Crystals that contain iridium: mean nearest-neighbour distance and density

All values in the following table come from PBE calculations in the unnamed code and give the mean nearest-neighbour distance and density of 12 crystals that contain iridium.

```json
[
  {"crystal": "RhIr5", "structure": "Pmm2", "mean nearest-neighbour distance (Å)": 2.72, "density (g/cm³)": 20.3},
  {"crystal": "Ir4C", "structure": "Pm-3m", "mean nearest-neighbour distance (Å)": 2.20, "density (g/cm³)": 19.3},
  {"crystal": "Ta2Pt3Ir3B2", "structure": "P4mm", "mean nearest-neighbour distance (Å)": 2.22, "density (g/cm³)": 17.1},
  {"crystal": "NiCuIr", "structure": "Fmm2", "mean nearest-neighbour distance (Å)": 2.49, "density (g/cm³)": 13.4},
  {"crystal": "Pt5IrSi5Ge", "structure": "Pm", "mean nearest-neighbour distance (Å)": 2.45, "density (g/cm³)": 12.8},
  {"crystal": "Pt7IrSi6Ge2", "structure": "Pm", "mean nearest-neighbour distance (Å)": 2.44, "density (g/cm³)": 12.4},
  {"crystal": "PdIrRu2Si2", "structure": "P-6m2", "mean nearest-neighbour distance (Å)": 2.51, "density (g/cm³)": 11.2},
  {"crystal": "IrWO4", "structure": "P-42_1m", "mean nearest-neighbour distance (Å)": 1.96, "density (g/cm³)": 10.7},
  {"crystal": "Al4PtIr2", "structure": "C2/m", "mean nearest-neighbour distance (Å)": 2.52, "density (g/cm³)": 9.3},
  {"crystal": "LaIrGe3", "structure": "I4mm", "mean nearest-neighbour distance (Å)": 2.61, "density (g/cm³)": 9.0},
  {"crystal": "NbIr2RuO8", "structure": "Cmm2", "mean nearest-neighbour distance (Å)": 1.99, "density (g/cm³)": 8.7},
  {"crystal": "Al2Ir", "structure": "P4/mmm", "mean nearest-neighbour distance (Å)": 2.56, "density (g/cm³)": 7.9}
]
```

RhIr5 shows the highest density in this set, 20.3 g/cm³, and Al2Ir the lowest, 7.9 g/cm³. In this table the mean nearest-neighbour distance and the density show no clear relation to each other.